Computed distance to the site's neighbours and change in volume per atom of selected point defects in crystals that contain molybdenum

This table holds calculated distance to the site's neighbours and change in volume per atom for 7 point defects in crystals that contain molybdenum. The calculations used PBE as implemented in VASP 6.6.1.

```
crystal,crystal structure,defect,mean distance to neighbours (Å),change in volume (%)
Ti2WMoSi4,Pmm2,6.25% Sb,2.8780,2.1
Al10WMo,P312,"In-doped, cell of 36 atoms",2.8599,1.4
W5Mo,Cmmm,10% Ta,2.7845,0.9
Ti2MoSi6,C222,"Nb-doped, cell of 36 atoms",2.6882,0.8
WMoSi4,P2,8.33% P,2.6281,0.2
TaWMo2,P2/m,25% Ti,2.7782,-0.1
TaMo,Cmmm,25% Mn,2.7720,-3.2
```

In most cases, the distance to the site's neighbours is larger where the change in volume per atom is larger. Compare Nb-doped Ti2MoSi6 and TaWMo2 with 25% Ti: change in volume per atom 0.8 % against -0.1 %, distance to the site's neighbours 2.6882 Å against 2.7782 Å. Despite the larger change in volume per atom, Nb-doped Ti2MoSi6 has the smaller distance to the site's neighbours. WMoSi4 with 8.33% P and TaMo with 25% Mn also go against the tendency. The change in volume per atom of WMoSi4 with 8.33% P is larger (0.2 % vs. -3.2 %), but its distance to the site's neighbours (2.6281 Å) is smaller than that of TaMo with 25% Mn (2.7720 Å). Range of the change in volume per atom: from -3.2 % for TaMo with 25% Mn to 2.1 % for Ti2WMoSi4 with 6.25% Sb.